For 13 crystals that contain oxygen, the density and volume per atom were calculated with LDA+U using Quantum ESPRESSO 7.5, and the results are collected in the following table. The mean atomic mass given in the table is not a calculated result but follows directly from the chemical formula.

| crystal | density (g/cm³) | mean atomic mass (u) | volume per atom (Å³) |
|---|---|---|---|
| Sr2ZrTiO6 (Fm-3m) | 5.4 | 41.0 | 12.60 |
| Ti3SiO8 (Immm) | 4.3 | 25.0 | 9.53 |
| ZnO (wurtzite) | 5.9 | 40.7 | 11.46 |
| SiO2 (P4_2/mnm) | 4.3 | 20.0 | 7.68 |
| MgZn3O4 (Pm) | 5.1 | 35.6 | 11.49 |
| ZrTi3O8 (Immm) | 4.6 | 30.2 | 10.82 |
| MgZnO2 (P4/mmm) | 5.5 | 30.4 | 9.24 |
| TiO2 (P4_2/mnm) | 4.3 | 26.6 | 10.18 |
| VCdO3 (Cmmm) | 4.5 | 42.3 | 15.54 |
| Ti2SiO2 (I-4m2) | 3.4 | 31.2 | 15.17 |
| BaTi2PbO6 (P4/mmm) | 7.3 | 53.6 | 12.17 |
| Ba2ZrTiO6 (Fm-3m) | 6.4 | 51.0 | 13.26 |
| MgZnO2 (R-3m) | 5.5 | 30.4 | 9.21 |

On the whole, the mean atomic mass follows the volume per atom, with crystals of larger volume per atom mostly showing a higher mean atomic mass. Comparing Ti2SiO2 with BaTi2PbO6 shows a departure from the tendency: Ti2SiO2 has the larger volume per atom (15.17 Å³ versus 12.17 Å³) but the lower mean atomic mass (31.2 u versus 53.6 u).

Likewise, TiO2 does not follow the tendency when set beside MgZnO2 (R-3m). Its volume per atom of 10.18 Å³ is larger than the 9.21 Å³ of MgZnO2 (R-3m), while its mean atomic mass, at 26.6 u, is lower than the 30.4 u of MgZnO2 (R-3m). The two ends of the range in volume per atom are marked by VCdO3, with 15.54 Å³, and by SiO2, with 7.68 Å³.